## Table of elastic constant C11, minimum direct gap, shear modulus and elastic constant C44: crystals of space group P3m1 that contain sulfur

The table gives elastic constant C11, minimum direct gap, shear modulus and elastic constant C44 for 14 crystals of space group P3m1 that contain sulfur, calculated with PBEsol in VASP.

```
crystal      C11 (GPa)  minimum direct gap (eV)  shear modulus (GPa)  C44 (GPa)
LiInS2              70                      0.6                 14.3         10
BeCd3Se2S2          78                      0.8                 18.0         15
MgZnCd4S6           87                      1.3                 18.6         16
Zn2Cd4Se3S3         83                      0.6                 19.1         17
MgZn2HgS4           95                      1.0                 21.9         17
ZnCd2S3             95                      1.1                 20.7         18
MgZn2S3            115                      2.3                 26.7         21
MgZn3S4            112                      2.3                 27.5         22
LuCuS2             155                      1.8                 38.8         28
BeHgS2              92                      0.8                 29.4         29
Zn3BeS4            131                      2.6                 37.6         32
Be3HgSe2S2         120                      1.4                 39.9         35
Be2HgS3            119                      1.1                 38.2         36
SrHfS3             114                      1.6                 23.9         41
```

Mean minimum direct gap: 1.0 eV for the 4 crystals that contain cadmium, 1.6 eV for the rest. The minimum direct gap and the elastic constant C11 broadly rise together in this table. One exception: MgZn3S4 has a larger minimum direct gap than Be3HgSe2S2, 2.3 eV against 1.4 eV, but a lower elastic constant C11, 112 GPa against 120 GPa.

A calculated crystal is not necessarily one that can be made, and some of those here exist only on paper.